This page lists the change in volume per atom and distance to the site's neighbours of 12 point defects in crystals that contain sulfur. I calculated all values with rev-vdW-DF2 in VASP 6.6.1.

```
crystal     crystal structure                      defect  change in volume (%)  mean distance to neighbours (Å)
SnSeS                    P3m1                      25% Al                 −6.09                           2.4767
Ga2In2Te3S               P3m1  Zn-doped, cell of 32 atoms                 −2.46                           2.6467
SnS                      Pnma                    12.5% In                 −1.32                           2.7169
GeS                      Pnma   N-doped, cell of 32 atoms                 −1.22                           1.9440
NbInTl4S6                  Cm                     16.7% P                 −0.89                           2.4061
TiWMoS6                  P3m1                    4.17% As                 −0.41                           2.5529
Ge4TeSe2S                  Pm                      25% Sb                  0.47                           2.7899
Mo4Te3Se4S               P3m1  Ta-doped, cell of 36 atoms                  0.51                           2.6715
MnPS3                    C2/m  Mg-doped, cell of 30 atoms                  0.72                           2.6061
Bi2S3                    R-3m                    8.33% Sb                  1.20                           3.0221
Mo2Te3S                 P-3m1  In-doped, cell of 36 atoms                  1.80                           2.9319
AlPS4                    I222                       25% I                 14.34                           2.8593
```

Crystals with a larger change in volume per atom mostly have a larger distance to the site's neighbours as well, though not in every case. One exception is NbInTl4S6 with 16.7% P: its change in volume per atom is larger than that of Zn-doped Ga2In2Te3S (−0.89 % against −2.46 %), yet its distance to the site's neighbours is smaller (2.4061 Å against 2.6467 Å). Change in volume per atom ranges from −6.09 % for SnSeS with 25% Al up to 14.34 % for AlPS4 with 25% I.